### Crystals of space group P2/m: Poisson's ratio and Young's modulus

For each of 13 crystals of space group P2/m, the table gives the Poisson's ratio and Young's modulus as calculated with MACE-MPA-0 in MACE.

```
crystal       Poisson's ratio  Young's modulus (GPa)
YSc2AlN4               0.2314                 311.15
SrLi8MgB4O12           0.3024                  89.99
IrMo3O8                0.3537                 184.24
HfTaC2                 0.2190                 564.02
Y6ScAlN8               0.2417                 255.21
Fe5Co2NiPt2            0.3342                 184.69
GaInB2N4               0.3402                 125.99
ZrTa2NbN4              0.4136                 166.50
Nb5W                   0.4366                  76.08
TaNbMo2                0.3594                 212.96
TaMoAs4                0.2592                 216.22
CoNi2Cu                0.3005                 226.13
Ti3Nb2Ru5              0.3589                 182.03
```

HfTaC2 has the highest Young's modulus (564.02 GPa), while Nb5W has the lowest Young's modulus (76.08 GPa). On the whole, the Poisson's ratio falls as the Young's modulus rises.

Compare TaNbMo2 with SrLi8MgB4O12: the Young's modulus is 212.96 GPa against 89.99 GPa, so higher for TaNbMo2, while the Poisson's ratio of TaNbMo2 is higher, 0.3594 against 0.3024. Of the entries, 4 contain tantalum. Their mean Young's modulus is 289.93 GPa, compared with 181.72 GPa for the others.